We ran WC calculations in GPAW 26.7.0 for 13 films with (110) faces, and the table shows the resulting minimum direct gap, electron affinity and ionisation energy. The geometries going into these calculations come from a prior relaxation with PBEsol.

| crystal | crystal structure | film | minimum direct gap (eV) | electron affinity (eV) | ionisation energy (eV) |
|---|---|---|---|---|---|
| Pb2SeS(110) | P4/mmm | 9.0 Å | 0.584 | 3.759 | 4.34 |
| InSb(110) | zinc blende | 18.4 Å | 0.388 | 4.006 | 4.39 |
| InCuSe2(110) | I-42d | 8.2 Å | 0.685 | 4.190 | 4.88 |
| K2Tl3I5(110) | – | 15 Å, K at the surface | 2.148 | 3.156 | 4.88 |
| Zr3W2O10(110) | – | 7 Å, W at the surface | 0.310 | 4.786 | 5.02 |
| In2Tl3I5(110) | – | 15 Å, In at the surface | 1.268 | 4.151 | 5.05 |
| Li2S(110) | antifluorite | 8.0 Å | 3.609 | 1.725 | 5.33 |
| TlI(110) | – | 15 Å, Tl at the surface | 1.625 | 3.949 | 5.38 |
| BP(110) | zinc blende | 8.0 Å | 1.128 | 4.974 | 5.50 |
| Hg2SeS(110) | – | 9 Å, S at the surface | 0.579 | 4.940 | 5.52 |
| ZrO2(110) | – | 7 Å, Zr at the surface | 3.050 | 2.893 | 5.94 |
| NaCl(110) | rock salt | 5.9 Å | 4.102 | 1.945 | 6.03 |
| BN(110) | zinc blende | 7.6 Å | 2.994 | 4.113 | 6.48 |

Among the crystals in the table, NaCl(110) has the largest minimum direct gap at 4.102 eV, and Zr3W2O10(110) has the smallest at 0.310 eV. Looking at electron affinity and minimum direct gap side by side, most crystals with a larger electron affinity show a smaller minimum direct gap. One exception is BP(110). Its electron affinity is larger than that of InSb(110) (4.974 eV against 4.006 eV), yet its minimum direct gap is larger (1.128 eV against 0.388 eV). The mean minimum direct gap is 0.616 eV for the 3 crystals that contain selenium and 2.062 eV for all the others.